We computed mean nearest-neighbour distance, density of states near the Fermi level, surface energy and work function with PBE in Quantum ESPRESSO for 12 films that contain lead, and the table gives the results.

| crystal | crystal structure | film | mean nearest-neighbour distance (Å) | DOS within 0.2 eV of the Fermi level (states/eV per atom) | surface energy (J/m²) | work function (eV) |
|---|---|---|---|---|---|---|
| Sc2Pb(10-10) | P6_3/mmc | 8.9 Å | 3.009 | 1.65 | 1.0 | 3.55 |
| CdRh2Pb3(110) | Fmm2 | 10.0 Å | 2.772 | 0.71 | 0.7 | 4.03 |
| PtPb(10-10) | NiAs type | 7.6 Å | 2.789 | 0.77 | 0.6 | 4.00 |
| CaMn2Pb2(100) | I4/mmm | 4.5 Å | 2.919 | 0.74 | 0.6 | 3.91 |
| Pd2PbAs2(100) | P4/nmm | 6.6 Å | 2.596 | 0.48 | 0.5 | 4.34 |
| PtRhPb4(110) | Cmme | 5.1 Å | 2.747 | 0.69 | 0.5 | 3.93 |
| MnCoPb(11-20) | P6_3/mmc | 4.5 Å | 2.546 | 0.96 | 0.5 | 4.01 |
| Sr2Pb3(100) | P4/mbm | 16.9 Å | 3.280 | 0.59 | 0.5 | 3.08 |
| GePb(110) | zinc blende | 6.8 Å | 2.799 | 0.43 | 0.5 | 4.55 |
| WPb2(0001) | P6_222 | 10.1 Å | 2.892 | 0.93 | 0.5 | 4.16 |
| MgPb(001) | C2/m | 10.7 Å | 3.139 | 0.51 | 0.4 | 3.83 |
| PdSn2Pb2(100) | P2/c | 18.1 Å | 2.855 | 0.45 | 0.3 | 3.85 |

Looking at the work function, GePb(110) sits at the top with 4.55 eV, while Sr2Pb3(100) is at the bottom with 3.08 eV. The work function and the mean nearest-neighbour distance tend to move in opposite directions: where the work function is larger, the mean nearest-neighbour distance is mostly smaller. The tendency does not hold for GePb(110) and MnCoPb(11-20). The work function is 4.55 eV for GePb(110) and 4.01 eV for MnCoPb(11-20), while the mean nearest-neighbour distance is 2.799 Å and 2.546 Å respectively, so the mean nearest-neighbour distance of GePb(110) is larger. Likewise, when we compare WPb2(0001) with PtRhPb4(110), we see a larger work function for WPb2(0001) (4.16 eV vs. 3.93 eV) together with a larger mean nearest-neighbour distance (2.892 Å vs. 2.747 Å).